Calculated defect formation energy and gap between filled and empty levels for point defects in crystals that contain magnesium

This table holds defect formation energy and gap between filled and empty levels for 10 point defects in crystals that contain magnesium, each obtained from PBE calculations run in CP2K.

```
crystal    crystal structure                                                                                                 defect  defect formation energy (eV)  gap between filled and empty levels (eV)
Mg4SiGe                 R-3m  Ge-on-Mg antisite (next to 3 Ge and 1 Si), +1.6% biaxial strain in the (0001) plane, cell of 24 atoms                         1.052                                     0.000
MgH4Cl2O2               C2/m                                                                      Li interstitial, cell of 37 atoms                         1.140                                     0.000
Mg2TiGeO6                 R3                                                                       O interstitial, cell of 41 atoms                         1.878                                     2.844
Mg3ZnS4                Pm-3m                                                                      Zn interstitial, cell of 33 atoms                         2.193                                     0.032
MgZnSe2                 P3m1                                                                    Se-on-Zn antisite, cell of 36 atoms                         3.097                                     0.950
Mg2ZnS3                 Immm                                                                           Mg vacancy, cell of 29 atoms                         4.855                                     0.000
MgZn5O6                 P3m1                                                              O vacancy (site 6 of 6), cell of 35 atoms                         5.055                                     0.562
MgMnF4                  Cmmm                                                    F vacancy (next to 1 Mg and 2 Mn), cell of 23 atoms                         5.541                                     0.557
MgO                   I4/mmm                             Li interstitial, −1.2% biaxial strain in the (001) plane, cell of 33 atoms                         5.616                                     0.000
Mg2GeO4                P-3m1                                                             Mg vacancy (site 2 of 2), cell of 27 atoms                         9.964                                     0.000
```

The defect formation energy ranges from 1.052 eV for the Ge-on-Mg antisite in Mg4SiGe to 9.964 eV for the Mg vacancy in Mg2GeO4. Knowing the gap between filled and empty levels of an entry says little about its defect formation energy in this table. All defects are taken as neutral, and the energies refer to atoms exchanged with the pure elements.